# Crystals of four elements: volume per atom and density

The volume per atom and density listed here for 17 crystals of four elements are calculated values. We obtained them with PET-OMAD-S in UPET. The mean atomic mass in the table is not a result of the calculations. It follows directly from the formula.

```
crystal,structure,mean atomic mass (u),volume per atom (Å³),density (g/cm³)
TaVSiC,R3m,68,12.5,9.02
Li2TaVO6,R3,34,9.9,5.74
KCuMoN2,P-4m2,45,16.2,4.66
Y6ScInN8,R-3m,50,13.7,6.12
NbAg3TeS3,R3m,80,27.1,4.91
Al5Ga2As6P,Cm,54,22.5,3.98
TiCo2IrSi4,Pm,59,12.3,7.94
CaMoPb2O6,Fm-3m,65,14.0,7.65
NaLiCu2Te2,P-3m1,69,20.5,5.56
Al2In2As3P,Cm,67,24.7,4.54
LuScIn2N4,Cm,63,12.3,8.54
Cs2AgBiBr6,P4/mmm,106,36.2,4.87
Ti2NbVN4,Pmmm,37,9.4,6.52
TaNb2VO10,Cm,41,13.2,5.20
Cu2BiSbS4,Pmn2_1,73,20.6,5.92
LiZnFe2As2,Pmma,56,13.8,6.69
MgIn2GeN4,I-4,48,13.5,5.87
```

- The density and the volume per atom mostly move in opposite directions: a higher density usually comes with a smaller volume per atom.
- CaMoPb2O6 and Li2TaVO6 go against this tendency. CaMoPb2O6 has the higher density of the two (7.65 g/cm³ against 5.74 g/cm³), yet its volume per atom (14.0 Å³) is larger than that of Li2TaVO6 (9.9 Å³).
- With a mean atomic mass of 65 u against 34 u, CaMoPb2O6 is denser than Li2TaVO6 even though each of its atoms occupies more volume.
- The same happens for TaVSiC and Ti2NbVN4. Although TaVSiC has a higher density (9.02 g/cm³, against 6.52 g/cm³ for Ti2NbVN4), its volume per atom is larger, at 12.5 Å³ compared with 9.4 Å³.
- TaVSiC has the larger volume per atom, yet it is denser than Ti2NbVN4. The reason is that its atoms are heavier on average: 68 u against 37 u.
- Cs2AgBiBr6 has the largest volume per atom in the table, at 36.2 Å³. The smallest volume per atom belongs to Ti2NbVN4, at 9.4 Å³.

Calculations of this kind do not tell us whether all of these crystals can actually be made. Some of them exist only on paper.